Calculated volume per atom, density and density of states near the Fermi level of crystals of space group I4mm that contain selenium

We begin with a table of 10 crystals of space group I4mm that contain selenium and their volume per atom, density and density of states near the Fermi level. The values come from calculations with PBEsol, carried out in VASP 6.6.1.

\begin{tabular}{lrrr}
\hline
crystal & volume per atom (Å³) & density (g/cm³) & DOS within 0.2 eV of the Fermi level (states/eV per atom) \\
\hline
WSnSe5 & 44.8 & 3.690 & 0.407 \\
TaSbSe5 & 44.7 & 3.701 & 0.435 \\
HfMoSe5 & 39.5 & 4.021 & 0.625 \\
TaNbSe5 & 38.9 & 4.077 & 0.523 \\
VMoSe5 & 34.9 & 3.685 & 0.674 \\
BaCuSnSe4 & 26.9 & 5.606 & 0.600 \\
Hg4PbSe2S3 & 22.6 & 9.286 & 0.357 \\
Cd5TeSe2S2 & 22.5 & 6.724 & 0.138 \\
CuGe4Te2Se3 & 22.1 & 6.346 & 0.402 \\
Ni6SbSe2 & 13.7 & 8.538 & 0.814 \\
\hline
\end{tabular}

Crystals with a higher density tend to have a smaller volume per atom. We should not read too much into this tendency. For TaSbSe5 the density is 3.701 g/cm³ and for VMoSe5 it is 3.685 g/cm³, so TaSbSe5 has the higher density. Its volume per atom, however, is larger, at 44.7 Å³ against 34.9 Å³. Of all the crystals listed, Hg4PbSe2S3 has the highest density, at 9.286 g/cm³. The lowest density belongs to VMoSe5, at 3.685 g/cm³.